Below are the longitudinal speed of sound, Debye temperature and lattice parameter a of 9 crystals of space group Cmm2 that contain selenium, each calculated with PET-OMat-S using UPET 0.3.1.

| crystal | longitudinal speed of sound (km/s) | elastic Debye temperature (K) | a (Å) |
|---|---|---|---|
| MgCd3Se2S2 | 3.996 | 215 | 8.49 |
| Mg3Zn2Hg3Se8 | 3.579 | 200 | 8.54 |
| Mg3HgSe2S2 | 4.182 | 228 | 8.36 |
| Rb4MoSe2S2 | 2.411 | 135 | 9.69 |
| NiCu3Se2S2 | 3.139 | 213 | 7.39 |
| Mg3CdSe2S2 | 4.655 | 257 | 8.34 |
| Mg3Zn3Cd2Se8 | 4.098 | 235 | 8.41 |
| Li3TaTe2Se2 | 1.962 | 112 | 8.81 |
| ZnIn2Se2S2 | 3.719 | 231 | 8.03 |

Rb4MoSe2S2 has the largest lattice parameter a here (9.69 Å), while NiCu3Se2S2 has the smallest (7.39 Å). Crystals with a higher Debye temperature mostly have a smaller lattice parameter a, though not in every case. Mg3Zn3Cd2Se8 and NiCu3Se2S2 do not fit the tendency. With 235 K against 213 K, Mg3Zn3Cd2Se8 has the higher Debye temperature, while its lattice parameter a of 8.41 Å is larger than the 7.39 Å of NiCu3Se2S2.

Caveat: calculations of this kind say nothing about whether all of these crystals can be made, and some have only been described on paper.